Density and volume per atom in a set of crystals that contain lithium

Here we look at 17 crystals that contain lithium. Their density and volume per atom were calculated with PBE, using VASP, and are given in the table. Only the mean atomic mass is not a calculated result here. It follows from the formula alone.

| crystal | mean atomic mass (u) | density (g/cm³) | volume per atom (Å³) |
|---|---|---|---|
| LiH (P3m1) | 4.0 | 0.71 | 9.33 |
| Li3H2 (P-62m) | 4.6 | 0.72 | 10.51 |
| Li3H2 (P3) | 4.6 | 0.73 | 10.39 |
| Li3B4 (I4/mmm) | 9.2 | 1.49 | 10.22 |
| LiSc (CsCl type) | 25.9 | 2.03 | 21.21 |
| LiAl5B (R-3m) | 21.8 | 2.35 | 15.39 |
| LiAl5 (P4/mmm) | 23.6 | 2.37 | 16.59 |
| Li3ZrO (P-3m1) | 25.6 | 2.41 | 17.62 |
| LiPS3 (R-3c) | 26.8 | 2.67 | 16.71 |
| Li3ZrN2 (P-6m2) | 23.3 | 2.70 | 14.36 |
| Li4Al2Mo (P6/mmm) | 25.4 | 2.77 | 15.19 |
| Li2TiO2 (P6/mmm) | 18.7 | 3.19 | 9.76 |
| CsLiGe2S4 (P4/mmm) | 51.7 | 3.35 | 25.64 |
| LiGeN (R3m) | 31.2 | 4.12 | 12.57 |
| LiGeN (P6_3mc) | 31.2 | 4.20 | 12.34 |
| LiHg2 (cubic Laves) | 136.0 | 9.04 | 25.00 |
| LiW (Cmmm) | 95.4 | 10.01 | 15.82 |

CsLiGe2S4 comes out with the largest volume per atom in the table, 25.64 Å³, while LiH has the smallest, 9.33 Å³. Most of the time, the crystals whose mean atomic mass is higher are also the ones whose volume per atom is larger. LiGeN (P6_3mc) and LiAl5 depart from this pattern. The mean atomic mass is higher for LiGeN (P6_3mc) (31.2 u) than for LiAl5 (23.6 u), yet the volume per atom of LiGeN (P6_3mc), at 12.34 Å³, is smaller than the 16.59 Å³ found for LiAl5. LiW and LiSc also break the pattern: LiW has the higher mean atomic mass (95.4 u against 25.9 u), yet its volume per atom of 15.82 Å³ is smaller than the 21.21 Å³ of LiSc. On average, the volume per atom is 10.08 Å³ for the 3 crystals that contain hydrogen and 16.32 Å³ for the rest. PBE usually gives volumes slightly larger than measured, so the densities come out slightly too low.